## Crystals of space group P4/mbm: shear modulus, elastic constant C44 and Debye temperature

The numbers below are calculated, not measured: shear modulus, elastic constant C44 and Debye temperature for 15 crystals of space group P4/mbm, obtained with PBEsol in VASP 6.6.1.

```
crystal	shear modulus (GPa)	C44 (GPa)	elastic Debye temperature (K)
ScB2C2	118.02	65	942
Ti2PdSi2	103.64	130	567
LiLa2Rh2	15.38	15	173
YB2C2	132.73	95	832
TiTa2Si2	136.07	159	486
Cr3B2	216.17	237	905
Ta3Be2	110.20	125	395
LaB2C2	121.70	95	695
SrTiO3	117.29	114	691
SrZrO3	94.81	90	574
TiNb2Si2	132.66	151	609
Ti2IrSi2	124.62	127	537
Ga2Mo3	99.68	148	437
Cs2IF	6.21	6	117
Ti2WSi2	126.02	145	547
```

Looking down the columns, crystals with a higher shear modulus usually also show a higher elastic constant C44. YB2C2 and Ga2Mo3 go against the trend. The shear modulus is higher for YB2C2 (132.73 GPa versus 99.68 GPa), but the elastic constant C44 of YB2C2 (95 GPa) is lower than that of Ga2Mo3 (148 GPa).